Phonon-limited resistivity at 300 K and formation energy across crystals of space group I4mm

For 17 crystals of space group I4mm we now have phonon-limited resistivity at 300 K and formation energy, calculated at the r2SCAN level in the unnamed plane-wave code. They are all in the table.

| crystal | resistivity from phonons at 300 K (μΩ cm) | formation energy (eV/atom) |
|---|---|---|
| WSiGe | 14.0 | -0.0631 |
| NbWMo | 3.9 | -0.0936 |
| VSiGe | 12.9 | -0.2020 |
| TaSiGe | 10.1 | -0.2378 |
| BaAl3Cu | 23.0 | -0.2409 |
| SrMg2AlIn | 17.6 | -0.2707 |
| BaCuGe3 | 15.1 | -0.3653 |
| BaAuSi2Ge | 20.9 | -0.3968 |
| SrMg2InGe | 16.5 | -0.4714 |
| SrMg2InSn | 14.7 | -0.4764 |
| SrIrGe3 | 27.8 | -0.5764 |
| BaIn2AuGe | 22.6 | -0.6011 |
| BaAl2AuGe | 26.8 | -0.6115 |
| ScIrSi3 | 36.0 | -0.6616 |
| BaGa3Pt | 25.0 | -0.7065 |
| SrGa3Pt | 18.4 | -0.7402 |
| LaGa3Pt | 26.9 | -0.9185 |

In most cases the crystal with the higher phonon-limited resistivity at 300 K has the lower formation energy. Compare BaAl3Cu with SrMg2InSn: phonon-limited resistivity at 300 K is 23.0 μΩ cm and 14.7 μΩ cm, formation energy is -0.2409 eV/atom and -0.4764 eV/atom. So BaAl3Cu has the higher phonon-limited resistivity at 300 K but the higher formation energy. The phonon-limited resistivity at 300 K of ScIrSi3 is highest in the table at 36.0 μΩ cm, while that of NbWMo is lowest at 3.9 μΩ cm.